Screening of crystals of space group Fmm2: volume per atom and density

The table below lists the volume per atom and density of 10 crystals of space group Fmm2, calculated with PBEsol in GPAW. The mean atomic mass is determined by the formula of each crystal and is therefore independent of the calculations.

```
crystal           mean atomic mass (u)  volume per atom (Å³)  density (g/cm³)
SrPd2AsP                            81                  18.3              7.4
Zn4Cd2Hg2P4Br3Cl                    80                  25.4              5.3
Al2Ga2SbAs3                         67                  24.4              4.6
Li2NbSe2                            53                  20.3              4.3
TaNbW6Si6Ge2                       106                  15.0             11.7
Na3SbAs2Cl2                         51                  23.6              3.6
CsRbPt3S4                          104                  25.6              6.7
Cu3BiTe4                           114                  27.8              6.8
Na3SbAs2Br2                         63                  25.8              4.0
Cu3SbTe4                           103                  27.1              6.3
```

With a density of 11.7 g/cm³, TaNbW6Si6Ge2 stands at the top of the set. Na3SbAs2Cl2 stands at the bottom, with 3.6 g/cm³. For most pairs of crystals in the table, the one with the higher density also has the higher mean atomic mass.

SrPd2AsP and CsRbPt3S4 go against this tendency. SrPd2AsP has the higher density of the two (7.4 g/cm³ against 6.7 g/cm³). Yet its mean atomic mass is lower: 81 u against 104 u. The lower density of CsRbPt3S4 despite its heavier atoms is explained by the room they occupy: the volume per atom is 25.6 Å³, compared with 18.3 Å³ for SrPd2AsP. Calculations of this kind do not establish whether all of these crystals can be made, and some of them exist only on paper.